Below are 13 films with (001) faces with their surface energy and mean nearest-neighbour distance. I computed every value in UPET at the PET-OMat-S level.

```
crystal,crystal structure,film,surface energy (J/m²),mean nearest-neighbour distance (Å)
AlMoB(001),Cmcm,9.3 Å,2.7,2.1439
HfTi2CN2(001),Immm,13.9 Å,2.5,2.1270
IrW(001),Pmma,19.2 Å,2.5,2.7229
Ni(001),fcc,3.5 Å,2.4,2.3983
V3Cu2(001),I4/mmm,13.7 Å,1.9,2.5478
TiTa2Si3Ge3(001),C2,13.3 Å,1.7,2.6048
GeO2(001),I4_1/amd,11.4 Å,1.7,1.9022
Ta3Si4Ge2(001),C2,13.3 Å,1.6,2.5904
Zr4HfN5(001),I4/m,4.5 Å,1.2,2.2011
RhGe(001),P2_13,9.7 Å,1.1,2.5084
VC(001),rock salt,16.5 Å,1.0,2.0335
AgP2(001),P2_1/c,10.9 Å,0.9,2.2723
AgCl(001),rock salt,11.2 Å,0.1,2.7673
```

Across this table, the surface energy shows no clear dependence on the mean nearest-neighbour distance.